Here we collect the Poisson's ratio, volume per atom and transverse speed of sound of 13 crystals of space group I-4m2 that contain arsenic. Every value was calculated with PET-OMat-S, using UPET 0.3.1.

| crystal | Poisson's ratio | volume per atom (Å³) | transverse speed of sound (km/s) |
|---|---|---|---|
| BaFeAgAs2 | 0.30 | 23.27 | 1.8 |
| In2AgAsSe2 | 0.33 | 29.24 | 1.8 |
| In3As2P | 0.27 | 28.55 | 2.3 |
| Ga2InSbAs2 | 0.26 | 27.79 | 2.3 |
| Ga2AgAsS2 | 0.31 | 22.84 | 2.4 |
| Al3GaIn4As8 | 0.27 | 26.44 | 2.5 |
| Ga5SbAs2P2 | 0.24 | 23.73 | 2.8 |
| Ga3As2P | 0.24 | 22.80 | 2.9 |
| Ga3As2N | 0.24 | 19.14 | 3.0 |
| Al3SbAs2 | 0.26 | 25.66 | 3.0 |
| Al2GaAsN2 | 0.30 | 14.45 | 3.5 |
| Al3As2P | 0.26 | 22.61 | 3.6 |
| Al5As2N3 | 0.32 | 14.73 | 3.7 |

On the whole, crystals with a larger volume per atom have a lower transverse speed of sound, though not every pair follows this. Not every crystal fits, though. Al3GaIn4As8 has a larger volume per atom than BaFeAgAs2 (26.44 Å³ against 23.27 Å³), yet a higher transverse speed of sound (2.5 km/s against 1.8 km/s). The volume per atom of Ga2AgAsS2, 22.84 Å³, is very close to that of Al3As2P, 22.61 Å³. Their transverse speed of sound is not: 2.4 km/s for Ga2AgAsS2 and 3.6 km/s for Al3As2P.